Calculated lattice parameter a and elastic constant C44 of crystals with the Heusler structure

Calculated values of lattice parameter a and elastic constant C44 for 12 crystals with the Heusler structure follow. Method: PBEsol. Program: Quantum ESPRESSO.

| crystal | a (Å) | C44 (GPa) |
|---|---|---|
| LiCu2Ge | 5.80 | 91.9 |
| TaGaNi2 | 5.90 | 94.3 |
| LiAlCu2 | 5.80 | 89.6 |
| NbAlCu2 | 6.04 | 75.2 |
| LiAlAg2 | 6.24 | 63.6 |
| ScGaNi2 | 5.96 | 76.5 |
| LiAlAu2 | 6.20 | 66.4 |
| Ba2AuP | 7.76 | 21.8 |
| TaAlRu2 | 6.12 | 137.7 |
| MnNi2Sb | 5.97 | 83.5 |
| ScPt2Sn | 6.52 | 59.2 |
| TaGaCu2 | 6.02 | 56.0 |

Of these crystals, TaAlRu2 has the highest elastic constant C44, at 137.7 GPa, and Ba2AuP the lowest elastic constant C44, at 21.8 GPa. A higher elastic constant C44 tends to go with a smaller lattice parameter a.

The tendency fails for TaAlRu2 compared with ScGaNi2: elastic constant C44 137.7 GPa against 76.5 GPa, yet lattice parameter a 6.12 Å against 5.96 Å, so its lattice parameter a is larger despite its higher elastic constant C44. The same reversal holds for LiAlAu2 relative to TaGaCu2: a higher elastic constant C44 (66.4 GPa against 56.0 GPa) together with a larger lattice parameter a (6.20 Å against 6.02 Å).